### Table of lattice parameter c and maximum zone-centre phonon frequency without LO shift for crystals of space group Pnnm

For 6 crystals of space group Pnnm, the lattice parameter c and maximum zone-centre phonon frequency without LO shift were calculated with PBE, using Quantum ESPRESSO, and are collected in the table below. Unlike the other columns, the mean atomic mass comes from the formula alone and was not calculated.

```
crystal  mean atomic mass (u)   c (Å)  max. phonon at Γ, no LO shift (cm⁻¹)
RuTe2                   118.8  4.0800                                232.16
RuSb2                   114.9  3.2277                                234.89
CaCl2                    37.0  4.1893                                238.53
FeS2                     40.0  3.3883                                452.84
PtO2                     75.7  3.1774                                666.63
Al2O3                    20.4  3.0298                               1151.30
```

Of the crystals in the table, Al2O3 has the highest maximum zone-centre phonon frequency without LO shift (1151.30 cm⁻¹) and RuTe2 has the lowest maximum zone-centre phonon frequency without LO shift (232.16 cm⁻¹). The maximum zone-centre phonon frequency without LO shift mostly runs against the mean atomic mass: crystals with a higher mean atomic mass generally show a lower maximum zone-centre phonon frequency without LO shift. Compare PtO2 with CaCl2: the mean atomic mass is higher for PtO2 (75.7 u) than for CaCl2 (37.0 u), while the maximum zone-centre phonon frequency without LO shift of PtO2 (666.63 cm⁻¹) is higher than that of CaCl2 (238.53 cm⁻¹). This is an exception to the tendency.